Crystals that contain cobalt: bulk modulus, minimum optical phonon frequency, shear modulus and density

This table covers 9 crystals that contain cobalt. Its columns give the bulk modulus, minimum optical phonon frequency, shear modulus and density, computed with PET-OMat-S using UPET.

| crystal | structure | bulk modulus (GPa) | min. optical phonon at Γ (cm⁻¹) | shear modulus (GPa) | density (g/cm³) |
|---|---|---|---|---|---|
| Co2Ag3PdSn2 | Pm | 99.1 | 61 | 25.10 | 9.71 |
| ScCoH2 | Pmmm | 109.9 | -44 | 23.08 | 4.69 |
| AlCoCu | Pmmm | 122.1 | 101 | 57.24 | 5.82 |
| Al5CoNi3Ru | Amm2 | 166.7 | 83 | 74.46 | 6.36 |
| CoNi6Pt | Pmm2 | 203.1 | 120 | 77.00 | 10.94 |
| Nb2Co3Ru | P6_3/mmc | 218.7 | 55 | 86.49 | 9.59 |
| CoNiRu2 | P-6m2 | 233.2 | 115 | 114.93 | 10.74 |
| CoRhMo6 | Pm-3 | 246.3 | 121 | 87.14 | 10.24 |
| Mn3CoB4 | Pm | 248.4 | 203 | 158.21 | 6.75 |

Mn3CoB4 has the highest bulk modulus here, 248.4 GPa. Co2Ag3PdSn2 has the lowest, 99.1 GPa. The shear modulus and the bulk modulus tend to move together. A higher shear modulus usually comes with a higher bulk modulus. There can be exceptions. Not every pair follows this. For Co2Ag3PdSn2, the shear modulus is 25.10 GPa, above the 23.08 GPa of ScCoH2. But the bulk modulus of Co2Ag3PdSn2 is 99.1 GPa, which is lower than the 109.9 GPa of ScCoH2.

Here is how to read a minus sign in this table. It marks an imaginary phonon frequency. An imaginary frequency means the structure is not stable in this form.